The values in the table were not taken from experiment but calculated with PBE in VASP: they gave the volume per atom and density of 12 crystals of space group P6_3/mmc that contain carbon. The column for mean atomic mass did not come from the calculations. It was worked out from the formula.

| crystal | volume per atom (Å³) | mean atomic mass (u) | density (g/cm³) |
|---|---|---|---|
| ScC2 | 9.10 | 22.99 | 4.2 |
| Sb2As2C | 28.67 | 81.08 | 4.7 |
| Bi2C | 22.58 | 143.32 | 10.5 |
| Ru3C | 12.99 | 78.81 | 10.1 |
| Si2C3 | 13.13 | 18.44 | 2.3 |
| Hf2C | 16.71 | 123.00 | 12.2 |
| CsC | 30.75 | 72.46 | 3.9 |
| TiC3 | 9.92 | 20.98 | 3.5 |
| CaC | 14.93 | 26.04 | 2.9 |
| AlC | 12.25 | 19.50 | 2.6 |
| Si2B2C | 8.76 | 17.96 | 3.4 |
| HfC | 14.86 | 95.25 | 10.6 |

In this set, the volume per atom ranged from 8.76 Å³ for Si2B2C to 30.75 Å³ for CsC. When the crystals were compared by volume per atom and by mean atomic mass, a larger volume per atom was mostly matched by a higher mean atomic mass. One exception was Si2C3. Its volume per atom of 13.13 Å³ was larger than the 9.10 Å³ of ScC2, but its mean atomic mass of 18.44 u was lower than the 22.99 u of ScC2. The crystals Ru3C and Si2C3 had nearly the same volume per atom, 12.99 Å³ and 13.13 Å³, but clearly different mean atomic masses, 78.81 u and 18.44 u.